**Films with (11-20) faces: electron affinity, band gap and ionisation energy**

Here 11 films with (11-20) faces are compared by their electron affinity, band gap and ionisation energy, each value calculated with PBE+D3(BJ) as implemented in VASP. Structural relaxation was not part of these runs: it had been done before with PBEsol.

| crystal | crystal structure | film | electron affinity (eV) | band gap (eV) | ionisation energy (eV) |
|---|---|---|---|---|---|
| Zn2SeS(11-20) | R3m | 7.8 Å | 3.6 | 2.244 | 5.837 |
| Al3AsP2(11-20) | P3m1 | 9.8 Å | 4.7 | 0.884 | 5.545 |
| AlInAsP(11-20) | P3m1 | 8.2 Å | 3.8 | 1.665 | 5.450 |
| SnC(11-20) | wurtzite | 3.6 Å, H-capped | 1.7 | 3.719 | 5.444 |
| GaCuTeS(11-20) | R3m | 4.0 Å | 3.6 | 1.700 | 5.342 |
| AlGa2As3(11-20) | P3m1 | 6.0 Å | 4.9 | 0.229 | 5.096 |
| AlGaInAs3(11-20) | P3m1 | 8.2 Å | 4.0 | 1.093 | 5.065 |
| BeGeAs2(11-20) | R3m | 7.6 Å | 4.7 | 0.239 | 4.941 |
| GaAlSb2(11-20) | R3m | 4.3 Å | 3.8 | 1.178 | 4.938 |
| Al4C3(11-20) | R-3m | 6.7 Å | 3.3 | 1.432 | 4.739 |
| GaIn2Sb3(11-20) | P3m1 | 9.0 Å | 3.9 | 0.664 | 4.535 |

Of all entries, AlGa2As3(11-20) shows the largest electron affinity (4.9 eV), while SnC(11-20) shows the smallest (1.7 eV). As a rule, though not without exceptions, a larger electron affinity goes with a smaller band gap in this table. Against the tendency, Zn2SeS(11-20) combines a larger electron affinity than Al4C3(11-20) (3.6 eV against 3.3 eV) with a band gap that is larger (2.244 eV against 1.432 eV). Among the crystals, 5 contain arsenic. Their mean electron affinity is 4.4 eV, while that of the others is 3.3 eV.